## Outward shift of the neighbours and defect formation energy across a set of point defects in crystals that contain strontium

Each row of the table is one of 10 point defects in crystals that contain strontium, and the columns give the outward shift of the neighbours and defect formation energy. These values were obtained by calculation with PBE in the unnamed plane-wave code.

```
crystal        crystal structure                                              defect  mean outward shift of neighbours (Å)  defect formation energy (eV)
Sr3Ti2O7                  I4/mmm           O vacancy (site 3 of 3), cell of 47 atoms                                 0.241                         4.939
Sr2ScVO6                    I4/m           O vacancy (6-fold site), cell of 29 atoms                                 0.200                         3.646
Sr3Hg2                    P4/mbm          Sr vacancy (4-fold site), cell of 29 atoms                                 0.189                         0.920
Ba2SrTi3O9                  P4mm          Ti vacancy (site 1 of 3), cell of 29 atoms                                 0.116                        14.323
BaSrRu2O6                   Imm2           O vacancy (site 1 of 3), cell of 29 atoms                                -0.023                         3.330
NaSr2LaTi4O12              P-42m  Ti-on-Sr antisite (20-fold site), cell of 40 atoms                                -0.067                         3.425
Sr6AlGaN6                    P-6          N vacancy (next to 1 Ga), cell of 27 atoms                                -0.082                         1.278
Sr3CaSi8                     R32          Si vacancy (site 1 of 2), cell of 23 atoms                                -0.090                         1.096
Sr3As2O8                    R-3m           O vacancy (2-fold site), cell of 51 atoms                                -0.256                         2.591
Ba2Sr2RuMoO8                Amm2           O vacancy (site 2 of 5), cell of 27 atoms                                -0.261                         5.072
```

Plotting defect formation energy against outward shift of the neighbours for these crystals would give no clear trend. Of all the crystals listed, the Ti vacancy in Ba2SrTi3O9 has the highest defect formation energy and the Sr vacancy in Sr3Hg2 the lowest defect formation energy, with 14.323 eV and 0.920 eV. Splitting the table helps here. Crystals that contain barium, 3 in all, average 7.575 eV in defect formation energy, and the rest average 2.556 eV.